The table lists the density of states near the Fermi level and mean nearest-neighbour distance of 14 crystals that contain phosphorus, calculated with PBE in VASP 6.6.1. Mean atomic masses are taken from the chemical formula, not calculated.

| crystal | DOS within 0.2 eV of the Fermi level (states/eV per atom) | mean atomic mass (u) | mean nearest-neighbour distance (Å) |
|---|---|---|---|
| Al3GaPN3 (P3m1) | 0.062 | 28.0 | 1.978 |
| AlP (P6_3/mmc) | 0.143 | 29.0 | 2.356 |
| LaB5P (P4mm) | 0.289 | 32.0 | 1.889 |
| CuSi2P3 (P3m1) | 0.347 | 35.4 | 2.243 |
| B2SbP3 (P3m1) | 0.174 | 39.4 | 2.061 |
| Zn3Cu3P4 (P-43m) | 0.374 | 51.1 | 2.379 |
| NiCuP (P-62m) | 0.520 | 51.1 | 2.369 |
| Zr3P2S3 (P-62m) | 0.196 | 54.0 | 2.585 |
| Nb4BPO2 (P-3m1) | 0.503 | 55.7 | 2.302 |
| LaCuPO (P4/nmm) | 0.404 | 62.4 | 2.368 |
| In2BSbP2 (I4mm) | 0.573 | 70.7 | 2.373 |
| CaPd2AsP (P4mm) | 0.382 | 71.8 | 2.577 |
| Be3InBi2P (P-6m2) | 0.361 | 84.4 | 2.468 |
| Hg3P2 (Pn-3m) | 0.452 | 132.7 | 2.758 |

Across the table, mean atomic mass and density of states near the Fermi level largely rise together. Compare Be3InBi2P and NiCuP: mean atomic mass 84.4 u and 51.1 u, density of states near the Fermi level 0.361 states/eV per atom and 0.520 states/eV per atom. Despite the higher mean atomic mass, Be3InBi2P has the lower density of states near the Fermi level. A further exception: CaPd2AsP has the higher mean atomic mass (71.8 u against 55.7 u for Nb4BPO2), yet its density of states near the Fermi level is lower (0.382 states/eV per atom against 0.503 states/eV per atom). The highest density of states near the Fermi level belongs to In2BSbP2 and the lowest density of states near the Fermi level to Al3GaPN3.